Below are 10 point defects in crystals that contain titanium. Their maximum atomic spin moment and maximum gap near the Fermi level were calculated with PBE. The program was Quantum ESPRESSO 7.5.

```
crystal,crystal structure,defect,max. spin moment of an atom (μB),max. gap near the Fermi level (eV)
Zr2HfTiO8,I-42m,"Y-doped, cell of 24 atoms",0.1,3.356
BaTiO3,R3m,"Ba vacancy, −1.6% biaxial strain in the (0001) plane, cell of 34 atoms",0.1,2.417
ZrHfTi2O8,Cmm2,"O vacancy (site 4 of 4), cell of 23 atoms",0.4,2.184
Sr5ZrTi4O15,R-3m,"Ti vacancy (site 1 of 2), cell of 24 atoms",0.5,2.184
ZrTi2Pb3O9,Pmm2,11.1% N,0.5,1.491
HfTiO4,I-4m2,"Bi-doped, cell of 30 atoms",0.1,1.308
TiCl3,–,"25% Sn, sheet",0.7,1.093
Ba2TiSnO6,Pmm2,"Fe-doped, cell of 40 atoms",2.8,0.849
KLaTi2O6,Amm2,"P-doped, cell of 30 atoms",0.4,0.479
Ti3NiO6,R3,16.7% N,1.0,0.210
```

Compare the maximum gap near the Fermi level with the maximum atomic spin moment. Where the maximum gap near the Fermi level is larger, the maximum atomic spin moment tends to be smaller. Not every pair follows the trend. For the O vacancy in ZrHfTi2O8, the maximum gap near the Fermi level is 2.184 eV and the maximum atomic spin moment is 0.4 μB. For Bi-doped HfTiO4, they are 1.308 eV and 0.1 μB. So the O vacancy in ZrHfTi2O8 has the larger maximum gap near the Fermi level but the larger maximum atomic spin moment. The Ti vacancy in Sr5ZrTi4O15 and P-doped KLaTi2O6 also depart from the tendency: the Ti vacancy in Sr5ZrTi4O15 has the larger maximum gap near the Fermi level (2.184 eV against 0.479 eV), yet its maximum atomic spin moment is larger (0.5 μB against 0.4 μB).